# Band gap, ionisation energy, electron affinity and surface energy of films with (10-10) faces that contain nitrogen

This table brings together 8 films with (10-10) faces that contain nitrogen and their band gap, ionisation energy, electron affinity and surface energy. The numbers come from PBE calculations run in CP2K.

```
crystal	crystal structure	film	band gap (eV)	ionisation energy (eV)	electron affinity (eV)	surface energy (J/m²)
Al5GaN6(10-10)	P31m	9.4 Å	2.76	5.8	3.0	2.2
AlN(10-10)	wurtzite	5.4 Å	2.53	5.7	3.2	2.0
ScAl2Ga3N6(10-10)	P31m	4.9 Å	1.67	5.7	4.0	1.9
Al3GaIn2N6(10-10)	P31m	4.9 Å	0.73	5.0	4.2	1.6
AlGa2In3N6(10-10)	P31m	15.2 Å	0.71	5.3	4.6	1.1
InN(10-10)	wurtzite	6.1 Å	0.67	5.3	4.6	1.1
B6As2PN3(10-10)	P31m	8.9 Å	0.38	4.5	4.1	-1.0
AlIn5N6(10-10)	P31m	5.3 Å	0.29	5.0	4.7	1.4
```

Of all the crystals in the table, Al5GaN6(10-10) has the highest ionisation energy at 5.8 eV, while B6As2PN3(10-10) has the lowest ionisation energy at 4.5 eV. If you sort the crystals by ionisation energy, the band gap generally climbs along with it, if not at every single step. Not all crystals follow this pattern. The ionisation energy is higher for InN(10-10) (5.3 eV) than for Al3GaIn2N6(10-10) (5.0 eV), whereas the band gap of InN(10-10) (0.67 eV) is smaller than that of Al3GaIn2N6(10-10) (0.73 eV).